## Table of defect formation energy and outward shift of the neighbours for point defects in crystals that contain magnesium

This page lists the defect formation energy and outward shift of the neighbours of 18 point defects in crystals that contain magnesium. I calculated all values with PET-MAD-S 1.6 in UPET.

| crystal | crystal structure | defect | defect formation energy (eV) | mean outward shift of neighbours (Å) |
|---|---|---|---|---|
| MgZnO2 | P4/mmm | Mg-on-Zn antisite, −0.75% biaxial strain in the (001) plane, cell of 32 atoms | -2.83 | -0.02 |
| Mg4Pd3 | R-3 | Pd-on-Mg antisite (next to 7 Mg and 7 Pd), cell of 28 atoms | 1.78 | -0.01 |
| MgAgSb | I-4m2 | Mg vacancy, +1.2% biaxial strain in the (001) plane, cell of 23 atoms | 1.03 | -0.10 |
| BaLaMg4 | F-43m | La vacancy, cell of 23 atoms | 1.28 | 0.05 |
| MgSn2Pb2Se5 | Imm2 | Sn vacancy (site 2 of 2), cell of 29 atoms | 0.61 | 0.10 |
| MgZr2PbS6 | Pmm2 | Zr vacancy, cell of 29 atoms | 5.07 | 0.00 |
| Li2Mg3As2Se | P4/mmm | Mg vacancy (6-fold site), cell of 31 atoms | 2.42 | 0.13 |
| Mg5TeS4 | R-3m | Mg vacancy (site 3 of 3), cell of 29 atoms | 3.54 | 0.09 |
| LuMg | CsCl type | Mg vacancy, cell of 31 atoms | 1.61 | -0.10 |
| MgRh | CsCl type | Mg vacancy, cell of 31 atoms | 3.55 | -0.08 |
| Mg3Pb2As2O2 | I4/mmm | Mg vacancy (4-fold site), cell of 35 atoms | 4.86 | 0.14 |
| MgZrCu2C2 | P4/mmm | Mg-on-Zr antisite, cell of 24 atoms | 2.58 | 0.03 |
| Mg8TeSe3S4 | P3m1 | S vacancy (site 3 of 4), cell of 47 atoms | 5.02 | -0.12 |
| LiMg2Ga | Heusler | Li-on-Ga antisite, cell of 32 atoms | 0.87 | -0.03 |
| MgGeN2 | R-3m | N vacancy, cell of 27 atoms | 3.54 | -0.02 |
| BaMg4Si3 | P4/mmm | Si vacancy (8-fold site), cell of 31 atoms | 2.00 | -0.05 |
| Mg2TeS | P-4m2 | Te vacancy, cell of 31 atoms | 3.98 | -0.32 |
| MgPbSeC | R3m | C-on-Se antisite, cell of 28 atoms | 4.14 | -0.37 |

In this set, outward shift of the neighbours and defect formation energy do not seem to be related in any clear way. Outward shift of the neighbours ranges from -0.37 Å for the C-on-Se antisite in MgPbSeC up to 0.14 Å for the Mg vacancy in Mg3Pb2As2O2. The defects are neutral, and their energies are for atoms exchanged with the pure elements.